**Exercise: comparing minimum direct gaps across crystals that contain tellurium**

Using PBE0@PBE as implemented in GPAW 26.7.0, the minimum direct gaps were calculated for 12 crystals that contain tellurium. The results are shown below. The atomic positions and cell shapes come from an earlier relaxation with PBE. Keep in mind that the mean atomic mass needs no calculation of this kind, since the formula alone fixes it.

| crystal | structure | minimum direct gap (eV) | mean atomic mass (u) |
|---|---|---|---|
| TlBiTe2 | R-3m | 1.201 | 167.14 |
| Ag6TeSI2 | C2 | 2.046 | 106.07 |
| Cd4PTe2Br | Pmm2 | 1.577 | 101.96 |
| MgCdTe2 | R3m | 2.618 | 97.98 |
| BeCd3Te2Se2 | P3m1 | 1.788 | 94.92 |
| Zn3BeTe4 | Cm | 3.141 | 89.44 |
| Al2Te3 | P6_1 | 2.858 | 87.35 |
| BeCdTeSe | P3m1 | 2.674 | 82.00 |
| Mg3ZnTe4 | P-43m | 3.289 | 81.09 |
| Zn4PTe2Br | Pmm2 | 2.363 | 78.45 |
| Mg4Te2SeS | Pm | 2.998 | 57.93 |
| TeO2 | P2_12_12_1 | 5.072 | 53.20 |

Here the mean atomic mass and the minimum direct gap tend to move in opposite directions. A case that runs against it is Zn3BeTe4, whose mean atomic mass of 89.44 u exceeds the 78.45 u of Zn4PTe2Br, while its minimum direct gap of 3.141 eV is larger than the value for Zn4PTe2Br, 2.363 eV. Another exception is found when we compare Mg3ZnTe4 with Mg4Te2SeS. The mean atomic mass of Mg3ZnTe4 is higher, 81.09 u against 57.93 u, but its minimum direct gap is larger: 3.289 eV for Mg3ZnTe4 and 2.998 eV for Mg4Te2SeS. The minimum direct gap ranges from 1.201 eV for TlBiTe2 up to 5.072 eV for TeO2.